Data on crystals of space group Fm-3m that contain oxygen: elastic constant C11, Young's modulus and elastic constant C12

This table gives elastic constant C11, Young's modulus and elastic constant C12 for 6 crystals of space group Fm-3m that contain oxygen. They were computed in VASP at the HSE06 level.

```
crystal    C11 (GPa)  Young's modulus (GPa)  C12 (GPa)
Ca2NbAlO6      343.9                    285      117.0
Sr2YFeO6       298.0                    186       77.7
Ba2TiPbO6      273.9                    229       96.0
Sr2NbAlO6      316.1                    289      120.5
NbAlPb2O6      290.1                    252      139.5
Sr2LuFeO6      303.9                    206       79.5
```

- Across the table, the elastic constant C12 tends to be higher in crystals whose Young's modulus is higher.
- Ca2NbAlO6 and NbAlPb2O6 go against this tendency. The Young's modulus of Ca2NbAlO6 is higher (285 GPa against 252 GPa), yet its elastic constant C12 is lower: 117.0 GPa against 139.5 GPa.
- The mean elastic constant C12 is 125.7 GPa for the 3 crystals that contain niobium and 84.4 GPa for the others.
- NbAlPb2O6 has the highest elastic constant C12, 139.5 GPa, while Sr2YFeO6 has the lowest, 77.7 GPa.